## Computed longitudinal speed of sound, elastic constant C13, transverse speed of sound and elastic constant C12 for crystals that contain vanadium

Listed here are 10 crystals that contain vanadium together with their longitudinal speed of sound, elastic constant C13, transverse speed of sound and elastic constant C12. All values were obtained from MACE-MPA-0 calculations carried out in MACE.

```
crystal   structure  longitudinal speed of sound (km/s)  C13 (GPa)  transverse speed of sound (km/s)  C12 (GPa)
VIr          P4/mmm                                5.35        193                               2.8      110.9
Zr2V3N5        R-3m                                7.61        190                               4.0      167.2
ZrHfVN3        I4mm                                6.65        165                               3.5      173.5
V7Fe         I4/mmm                                6.80        163                               3.1      192.2
Nb4VSi       P4/mcc                                5.37        141                               2.5      121.4
HfVO4        I4_1md                                6.72        140                               3.6       52.7
TiTa2VC4     P4/mmm                                7.79        137                               4.6      149.7
NbVC2        P4/mmm                                8.93        135                               5.1      260.0
VBeN2      P6_3/mmc                                8.78         78                               4.4      290.7
Li2VBiO6         R3                                4.61         24                               2.4       79.1
```

There is a general tendency for the elastic constant C12 to be higher when the longitudinal speed of sound is higher. The tendency does not hold for HfVO4 and VIr: HfVO4 has the higher longitudinal speed of sound of the two, 6.72 km/s against 5.35 km/s, but its elastic constant C12, 52.7 GPa, is lower than that of VIr, 110.9 GPa. A similar longitudinal speed of sound, 6.80 km/s for V7Fe and 6.72 km/s for HfVO4, does not imply a similar elastic constant C12 here, since the values are 192.2 GPa and 52.7 GPa.